**Crystals of space group Pmma that contain oxygen: calculated band gap and formation energy**

The table below lists the band gap and formation energy of 13 crystals of space group Pmma that contain oxygen. All values were calculated with PBE in Quantum ESPRESSO 7.5. It is worth knowing that PBE usually gives band gaps smaller than those found in measurements. It should be kept in mind that such calculations cannot show whether every one of these crystals can be made, and some of them exist only on paper.

| crystal | band gap (eV) | formation energy (eV/atom) |
|---|---|---|
| TlHg3O2 | 0.00 | -0.0554 |
| InHg3O2 | 0.00 | -0.1983 |
| InAu3O2 | 0.00 | -0.0919 |
| LaTiNO2 | 0.87 | -2.6625 |
| LaHfNO2 | 1.39 | -2.6943 |
| Sr6SiGeO2 | 0.24 | -1.3684 |
| GaInCu2O4 | 0.35 | -1.1905 |
| WSeO6 | 0.00 | -1.0087 |
| ZnCdSnO4 | 0.41 | -1.3856 |
| WMoO6 | 0.21 | -2.0335 |
| LaZrNO2 | 1.42 | -2.6181 |
| NbVO4 | 0.00 | -2.4249 |
| CrSeO6 | 0.00 | -0.6971 |

When we compare band gap and formation energy, we find that they tend to move in opposite directions: a larger band gap mostly goes with a lower formation energy. Not every crystal fits this picture. For GaInCu2O4 the band gap is 0.35 eV, which is larger than the 0.00 eV of NbVO4, but for NbVO4 the formation energy is -2.4249 eV/atom, and that of GaInCu2O4, -1.1905 eV/atom, is higher.